Here we have 7 iron-doped crystals, and for each one the table lists the substitution energy, maximum atomic spin moment and distance to the site's neighbours, which we calculated with PBEsol in Quantum ESPRESSO.

```
crystal,crystal structure,defect,substitution energy (eV),max. spin moment of an atom (μB),mean distance to neighbours (Å)
CuAu3,P4/mmm,"Fe-doped, cell of 32 atoms",0.7,3.1,2.728
MoN,P6_3/mmc,"Fe-doped, cell of 32 atoms",1.2,2.9,2.142
Ba2HfTiO6,Fm-3m,"Fe-doped, cell of 40 atoms",6.6,1.6,1.936
MnS,rock salt,"Fe-doped, cell of 32 atoms",0.6,3.8,2.446
MnMoO4,P2/c,"Fe-doped, cell of 24 atoms",1.1,3.7,2.043
Rh,fcc,"Fe-doped, cell of 27 atoms",-0.1,2.7,2.650
MoS2,–,"Fe-doped, sheet, cell of 36 atoms",3.2,1.2,2.267
```

For distance to the site's neighbours, the two ends are Fe-doped CuAu3 at 2.728 Å and Fe-doped Ba2HfTiO6 at 1.936 Å. Now compare substitution energy with distance to the site's neighbours: crystals with a higher substitution energy mostly have a smaller distance to the site's neighbours. If you compare Fe-doped MoS2 with Fe-doped MnMoO4, it goes against the trend. Fe-doped MoS2 has the higher substitution energy (3.2 eV against 1.1 eV), and still its distance to the site's neighbours (2.267 Å) is larger than that of Fe-doped MnMoO4 (2.043 Å). Take the 3 crystals that contain molybdenum. Their mean distance to the site's neighbours is 2.151 Å. For the remaining crystals it's 2.440 Å. All defects here carry no charge. Their energies assume that atoms are exchanged with the pure elements.